For 14 crystals that contain indium, the density, maximum zone-centre phonon frequency without LO shift, minimum optical phonon frequency and volume per atom listed here were calculated with PET-OMAD-S, using UPET.

| crystal | structure | density (g/cm³) | max. phonon at Γ, no LO shift (cm⁻¹) | min. optical phonon at Γ (cm⁻¹) | volume per atom (Å³) |
|---|---|---|---|---|---|
| Sc3GaInN5 | I4mm | 5.78 | 700.01 | -47.84 | 11.18 |
| Y6AlInN8 | C2/m | 6.15 | 603.18 | -67.27 | 13.29 |
| YInAs2N4 | P-4m2 | 6.60 | 581.40 | -425.00 | 12.87 |
| YGaIn2N4 | I4/mmm | 7.45 | 576.98 | -222.08 | 12.38 |
| Li3In2CoO6 | C2/m | 5.63 | 528.69 | 102.65 | 9.97 |
| AlIn2BAs4 | Cm | 5.17 | 524.38 | 36.96 | 22.75 |
| Al2InAs2P | I-4m2 | 4.10 | 396.06 | 57.99 | 23.62 |
| Al2GaInSb4 | Pm | 4.98 | 315.34 | 37.57 | 30.25 |
| In4As3P | P-43m | 5.39 | 295.33 | 51.59 | 27.52 |
| GaInB2As4 | P4/mmm | 6.18 | 282.63 | -245.42 | 16.98 |
| Ga4In3Sb2As5 | R3m | 5.50 | 249.02 | 23.75 | 26.76 |
| In4Sb3As | P-4m2 | 5.67 | 194.37 | 38.02 | 32.94 |
| In4BSb4As | R-3m | 7.17 | 193.31 | -51.75 | 23.92 |
| GaIn3Te3Se | Immm | 6.76 | 139.16 | -71.81 | 26.91 |

Crystals with a higher density mostly have a lower minimum optical phonon frequency. Against this tendency, Li3In2CoO6 has a higher density than Al2GaInSb4 (5.63 g/cm³ against 4.98 g/cm³) but a higher minimum optical phonon frequency (102.65 cm⁻¹ against 37.57 cm⁻¹). On average, the minimum optical phonon frequency is -238.12 cm⁻¹ for the 3 crystals that contain yttrium, against -6.21 cm⁻¹ for the rest. Where the table lists a negative phonon frequency, the frequency is in fact imaginary, which shows that the structure cannot be stable in this form.